The table below lists the density, formation energy, Fermi velocity and mean nearest-neighbour distance of 7 crystals that contain tin, calculated with PBE in GPAW 26.7.0.

| crystal | structure | density (g/cm³) | formation energy (eV/atom) | mean Fermi velocity (×10⁵ m/s) | mean nearest-neighbour distance (Å) |
|---|---|---|---|---|---|
| TaGeSnC | Pmm2 | 8.0 | 0.5505 | 4.64 | 2.26 |
| NbSnPbC | P3m1 | 8.1 | 0.6528 | 4.24 | 2.33 |
| MnZnNiSn | P4mm | 8.2 | 0.0429 | 4.02 | 2.62 |
| CoAg2Sn | Heusler | 9.2 | 0.3548 | 3.42 | 2.85 |
| CuAgAuSn | F-43m | 11.1 | 0.0280 | 10.53 | 2.87 |
| MoSn2 | I4/mmm | 9.3 | 0.1299 | 2.95 | 2.91 |
| SnBi | I-4m2 | 8.6 | 0.0600 | 10.55 | 3.20 |

The largest mean nearest-neighbour distance in the table belongs to SnBi (3.20 Å), and the smallest to TaGeSnC (2.26 Å). As a rule, though not without exceptions, a higher density goes together with a larger mean nearest-neighbour distance in this table. An exception is CuAgAuSn: its density (11.1 g/cm³) is higher than that of SnBi (8.6 g/cm³), yet its mean nearest-neighbour distance (2.87 Å) is smaller than that of SnBi (3.20 Å).